## Density of states near the Fermi level and Fermi velocity for a set of crystals that contain platinum

The table lists the density of states near the Fermi level and Fermi velocity of 9 crystals that contain platinum, calculated with rSCAN in VASP 6.6.1. The crystal structures used here had previously been relaxed with PBE. The mean atomic mass listed in the table is obtained from the formula and does not depend on the calculations.

\begin{tabular}{lrrrr}
\hline
crystal & structure & DOS within 0.2 eV of the Fermi level (states/eV per atom) & mean atomic mass (u) & mean Fermi velocity (×10⁵ m/s) \\
\hline
NiAgPt2 & P4/mmm & 0.8 & 139.2 & 4.32 \\
MnAlPt2 & Heusler & 0.4 & 118.0 & 7.97 \\
Pt2Si & I4/mmm & 0.2 & 139.4 & 11.08 \\
CuPdPtSn & F-43m & 0.4 & 120.9 & 9.08 \\
VNiPt & Imm2 & 0.8 & 101.6 & 3.63 \\
CuAgPtSn & F-43m & 0.3 & 121.3 & 10.33 \\
PtBi2 & CdI2 type & 0.6 & 204.3 & 8.61 \\
CoPtSe2 & R-3m & 0.7 & 103.0 & 3.15 \\
InCuPtSn & F-43m & 0.5 & 123.0 & 7.73 \\
\hline
\end{tabular}

A higher density of states near the Fermi level is, for most entries, accompanied by a lower Fermi velocity. The trend does not hold for NiAgPt2 and CoPtSe2. Although the density of states near the Fermi level of NiAgPt2, 0.8 states/eV per atom, is higher than that of CoPtSe2, 0.7 states/eV per atom, the Fermi velocity of NiAgPt2 (4.32 ×10⁵ m/s) is higher than that of CoPtSe2 (3.15 ×10⁵ m/s).

No crystal in the table exceeds the Fermi velocity of Pt2Si (11.08 ×10⁵ m/s), and none falls below that of CoPtSe2 (3.15 ×10⁵ m/s). Among the entries, 3 crystals contain copper. Their mean Fermi velocity is 9.05 ×10⁵ m/s, against 6.46 ×10⁵ m/s for the rest of the table.